## Table of densities of states near the Fermi level for crystals of space group I-4m2

This table holds the densities of states near the Fermi level that I calculated for 10 crystals of space group I-4m2. The calculations were done with WC in FLEUR. Before these calculations, I had relaxed the crystal structures with PBEsol. I derived the mean atomic mass from each formula. It is not a calculated result.

| crystal | DOS within 0.2 eV of the Fermi level (states/eV per atom) | mean atomic mass (u) |
|---|---|---|
| In3SbN2 | 0.304 | 82.4 |
| SiSn | 0.400 | 73.4 |
| Ag2PdPbO4 | 0.435 | 74.2 |
| Ta2Mo2CN | 0.451 | 96.6 |
| HfNiRuSi2 | 0.451 | 78.9 |
| ZrNiRuSi2 | 0.470 | 61.4 |
| PdSiGe | 0.519 | 69.0 |
| NbNiRuSi2 | 0.546 | 61.8 |
| TiNiRuSi2 | 0.578 | 52.8 |
| MnCoAg2O4 | 0.681 | 49.2 |

- Of all the crystals, MnCoAg2O4 has the highest density of states near the Fermi level, at 0.681 states/eV per atom, and In3SbN2 has the lowest, at 0.304 states/eV per atom.
- In most cases a higher mean atomic mass goes along with a lower density of states near the Fermi level.
- An exception is Ta2Mo2CN: its mean atomic mass (96.6 u) is higher than that of SiSn (73.4 u), yet its density of states near the Fermi level (0.451 states/eV per atom) is higher than that of SiSn (0.400 states/eV per atom).